For 10 germanium-doped crystals, the substitution energy and distance to the site's neighbours given below were obtained from PBEsol calculations performed in GPAW.

| crystal | crystal structure | defect | substitution energy (eV) | mean distance to neighbours (Å) |
|---|---|---|---|---|
| Ga3SbAs2 | P3m1 | Ge-doped, cell of 24 atoms | 0.3 | 2.43 |
| GaAlAs2 | P2/m | Ge-doped, cell of 32 atoms | 0.9 | 2.46 |
| BAs | – | Ge-doped, sheet, cell of 32 atoms | 1.1 | 1.98 |
| AlGa2As3 | Imm2 | Ge-doped, cell of 30 atoms | 1.3 | 2.51 |
| Ga3AlAs4 | Pmm2 | Ge-doped, cell of 32 atoms | 1.4 | 2.51 |
| Al5GaSb2As4 | Cm | Ge-doped, cell of 24 atoms | 1.4 | 2.56 |
| Na2Mg2SbAs | Pmma | Ge-doped, cell of 24 atoms | 1.4 | 3.00 |
| Al2InAsP2 | P3m1 | Ge-doped, cell of 24 atoms | 1.8 | 2.44 |
| Al2AsP | R3m | Ge-doped, +1.2% biaxial strain in the (0001) plane, cell of 28 atoms | 2.0 | 2.46 |
| BN | – | Ge-doped, sheet, cell of 32 atoms | 8.1 | 2.00 |

Within the present data, the distance to the site's neighbours gives no clear indication of the substitution energy.